Listed here are 14 crystals of space group Immm with their volume per atom and formation energy, calculated at the PBE level using VASP 6.6.1.

| crystal | volume per atom (Å³) | formation energy (eV/atom) |
|---|---|---|
| ZrNb2O6 | 10.67 | -2.66 |
| Mg2ZnO3 | 9.79 | -2.26 |
| Ca2Zn3O5 | 12.37 | -1.88 |
| Zr2VCN2 | 11.38 | -1.19 |
| Li2PdS2 | 18.48 | -0.89 |
| Zn5SeS4 | 17.20 | -0.46 |
| HfFeGe2 | 15.36 | -0.45 |
| CaCoGe2 | 18.28 | -0.42 |
| Er6GaCo2 | 23.37 | -0.31 |
| VNi2 | 11.46 | -0.25 |
| Sm6GaCo2 | 25.81 | -0.22 |
| Ge7Se5S2 | 21.95 | -0.20 |
| CoNi2Ge6 | 15.62 | -0.17 |
| Al2In | 20.49 | 0.15 |

The table shows a general trend of larger volumes per atom in crystals with higher formation energies. The tendency does not hold for VNi2 and Li2PdS2. The formation energy is -0.25 eV/atom for VNi2 and -0.89 eV/atom for Li2PdS2, so it is higher for VNi2, whereas the volume per atom of VNi2 (11.46 Å³) is smaller than that of Li2PdS2 (18.48 Å³). The 3 crystals that contain oxygen have a mean formation energy of -2.27 eV/atom, and the others one of -0.40 eV/atom.

PBE usually gives volumes slightly larger than measured, and therefore densities slightly too low.